Table of volume per atom and density of states near the Fermi level for crystals that contain zirconium

The table below lists the volume per atom and density of states near the Fermi level of 10 crystals that contain zirconium, which we calculate with optB86b-vdW in VASP. We take the mean atomic mass from the formula, not from the calculations.

```
crystal             mean atomic mass (u)  volume per atom (Å³)  DOS within 0.2 eV of the Fermi level (states/eV per atom)
ZrVC2 (R-3m)                          42                 10.85                                                       0.46
ZrNbC2 (R-3m)                         52                 12.07                                                       0.33
ZrC (rock salt)                       52                 12.94                                                       0.15
ZrW2MoN2 (Amm2)                       97                 13.19                                                       0.62
Zr2FeNi3 (R-3m)                       69                 13.71                                                       1.13
YZrPt4 (F-43m)                       160                 18.02                                                       0.62
ZrTaW (Imma)                         152                 19.17                                                       1.11
Zr2TeN (P4/mmm)                       81                 19.23                                                       0.75
ZrTi (P-3m1)                          70                 19.88                                                       1.06
ZrTe (zinc blende)                   109                 33.90                                                       1.65
```

ZrTe shows the largest volume per atom in the table, at 33.90 Å³, while ZrVC2 has the smallest, at 10.85 Å³. As a rule, where the volume per atom is larger, the density of states near the Fermi level is higher too. The tendency does not hold for Zr2TeN and Zr2FeNi3. With 19.23 Å³ against 13.71 Å³, Zr2TeN has the larger volume per atom, yet its density of states near the Fermi level (0.75 states/eV per atom) is lower than that of Zr2FeNi3 (1.13 states/eV per atom). ZrC and ZrVC2 likewise go against it. With 12.94 Å³, ZrC has a larger volume per atom than ZrVC2 with 10.85 Å³, yet the density of states near the Fermi level of ZrC (0.15 states/eV per atom) is lower than that of ZrVC2 (0.46 states/eV per atom).